Formation energy, mean nearest-neighbour distance and density of crystals of space group C2/m: calculated values

This exercise uses calculated data for 10 crystals of space group C2/m. The table gives formation energy, mean nearest-neighbour distance and density, obtained with MACE-MPA-0+D3(BJ) in MACE. Note on the mass column: it comes from the formula alone, not from the calculations.

| crystal | mean atomic mass (u) | formation energy (eV/atom) | mean nearest-neighbour distance (Å) | density (g/cm³) |
|---|---|---|---|---|
| Sc2Si2O7 | 23 | −3.40 | 1.72 | 3.341 |
| Si3GeO8 | 24 | −2.64 | 1.78 | 4.724 |
| Y6Sc4GaInN12 | 44 | −1.55 | 2.27 | 5.665 |
| Lu2Si2O7 | 47 | −3.52 | 1.74 | 6.245 |
| Hf2PtS6 | 83 | −1.20 | 2.47 | 6.740 |
| WSeS | 98 | −0.76 | 2.45 | 8.457 |
| HfSn2Se6 | 99 | −0.70 | 2.70 | 6.478 |
| WMoSe4 | 99 | −0.65 | 2.53 | 7.998 |
| K2LaLuTe4 | 113 | −1.41 | 3.17 | 5.305 |
| BiSbTe2S | 124 | −0.28 | 2.96 | 6.809 |

Look at the column for the formation energy. Its largest entry, −0.28 eV/atom, is that of BiSbTe2S. Its smallest entry, −3.52 eV/atom, is that of Lu2Si2O7. There is a general trend between the mean atomic mass and the formation energy. It is not strict, but a higher mean atomic mass mostly means a higher formation energy.

An exception to the trend: Lu2Si2O7 has a higher mean atomic mass than Si3GeO8 (47 u against 24 u), but a lower formation energy (−3.52 eV/atom against −2.64 eV/atom). The mean formation energy depends on the group. It is −3.19 eV/atom for the 3 crystals that contain silicon. It is −0.94 eV/atom for those that do not.